This table lists 13 point defects in crystals that contain vanadium together with their density of states near the Fermi level and maximum atomic spin moment, each computed with PBE as implemented in GPAW 26.7.0.

| crystal | crystal structure | defect | DOS within 0.4 eV of the Fermi level (states/eV per atom) | max. spin moment of an atom (μB) |
|---|---|---|---|---|
| Ta3VO8 | Cmmm | Ta vacancy (site 2 of 2), cell of 23 atoms | 0.23 | 1.2 |
| TaNbVN3 | P3m1 | Ta vacancy, cell of 23 atoms | 0.30 | 0.1 |
| VO2 | P4_2/mnm | V vacancy, cell of 23 atoms | 0.31 | 1.0 |
| HfV2MoO8 | Cmmm | Ti-doped, cell of 24 atoms | 0.41 | 1.4 |
| MgVAs2 | P6_3/mmc | Au-doped, cell of 32 atoms | 0.42 | 0.9 |
| TiTaV2C4 | P2/c | 25% Cr | 0.44 | 1.4 |
| TiVSi4 | P2_1/m | Cr-doped, cell of 24 atoms | 0.48 | 1.5 |
| V4GeS8 | F-43m | S vacancy (4-fold site), cell of 25 atoms | 0.49 | 1.1 |
| VSiC2 | P3m1 | 5.56% P | 0.51 | 0.0 |
| VTl2CS | P-6m2 | 12.5% Pb | 0.56 | 1.2 |
| Mg7V | Fm-3m | 14.3% Na | 0.61 | 2.4 |
| VSe2 | – | 12.5% As, sheet | 0.61 | 0.8 |
| V3C2F | P-4m2 | 8.33% Sn | 0.78 | 0.7 |

Comparison of the maximum atomic spin moment with the density of states near the Fermi level reveals no consistent trend across these crystals.